The volume per atom and density of 13 crystals of space group Pm-3m that contain oxygen appear in the table that follows. They come from calculations with LDA, carried out in SIESTA. We should add that the mean atomic mass comes from the formula of each crystal rather than from the calculations.

\begin{tabular}{lrrr}
\hline
crystal & volume per atom (Å³) & density (g/cm³) & mean atomic mass (u) \\
\hline
Ba3PbO & 30.87 & 6.8 & 127 \\
Sr3PbO & 25.79 & 6.3 & 97 \\
Ca3PbO & 21.22 & 5.4 & 69 \\
Sr4SO3 & 19.13 & 4.7 & 54 \\
Ba3MgO4 & 18.46 & 5.6 & 63 \\
Ca4SeO3 & 16.35 & 3.6 & 36 \\
SrCa3O4 & 14.02 & 4.0 & 34 \\
Li8S3O & 12.90 & 1.8 & 14 \\
CaCd3O4 & 12.67 & 7.2 & 55 \\
ZnCd3O4 & 11.90 & 8.1 & 58 \\
Li3BrO & 11.86 & 3.3 & 23 \\
Li3ClO & 11.01 & 2.2 & 14 \\
Mg3CuO4 & 9.04 & 4.6 & 25 \\
\hline
\end{tabular}

The largest volume per atom in the table belongs to Ba3PbO, at 30.87 Å³, and the smallest to Mg3CuO4, at 9.04 Å³. Crystals with a higher mean atomic mass tend, on the whole, to have a larger volume per atom as well.

Compare ZnCd3O4 with Ca4SeO3: ZnCd3O4 has the higher mean atomic mass, 58 u as against 36 u, and yet its volume per atom (11.90 Å³) is smaller than that of Ca4SeO3 (16.35 Å³). A tidy trend appears in Ca3PbO 21.22 Å³, Sr3PbO 25.79 Å³, Ba3PbO 30.87 Å³, where the volume per atom goes up with each step down the group.